### Crystals that contain molybdenum: mean nearest-neighbour distance, Fermi velocity and formation energy

We report the mean nearest-neighbour distance, Fermi velocity and formation energy of 14 crystals that contain molybdenum, calculated at the r2SCAN level with the unnamed plane-wave code.

```
crystal	structure	mean nearest-neighbour distance (Å)	mean Fermi velocity (×10⁵ m/s)	formation energy (eV/atom)
TaW2Mo	Heusler	2.763	8.1	-0.0747
TaWMo2	P2/m	2.748	7.8	-0.0918
TaWMo2	Heusler	2.759	7.5	-0.1401
WMo2	I4/mmm	2.733	7.5	-0.0047
IrRuWMo	Pmmm	2.744	6.3	-0.1349
WMoSi	R3m	2.674	4.6	0.2541
TiNbMo2	Imm2	2.708	4.3	-0.1302
TiMo	R-3m	2.679	4.2	0.1986
CuPtMo2	Pmm2	2.665	4.1	-0.0654
WMoC2	P-3m1	2.202	3.7	-0.0168
WMoSiB	P3m1	2.332	3.6	-0.0535
Ti2PtMo	Heusler	2.710	3.5	-0.7090
MoGeC2	R3m	1.991	3.3	0.5400
TiMoN2	R3m	1.956	2.6	-0.9035
```

The highest Fermi velocity in the table belongs to TaW2Mo (8.1 ×10⁵ m/s), the lowest to TiMoN2 (2.6 ×10⁵ m/s). Where the mean nearest-neighbour distance is larger, the Fermi velocity is usually higher too. Compared with WMoSi, Ti2PtMo has a larger mean nearest-neighbour distance (2.710 Å versus 2.674 Å) and yet a lower Fermi velocity (3.5 ×10⁵ m/s versus 4.6 ×10⁵ m/s). Nearly the same mean nearest-neighbour distance (2.733 Å, 2.710 Å) does not imply similar Fermi velocity, as WMo2 (7.5 ×10⁵ m/s) and Ti2PtMo (3.5 ×10⁵ m/s) show. On average, Fermi velocity is 7.8 ×10⁵ m/s for the 3 crystals that contain tantalum and 4.3 ×10⁵ m/s for the rest.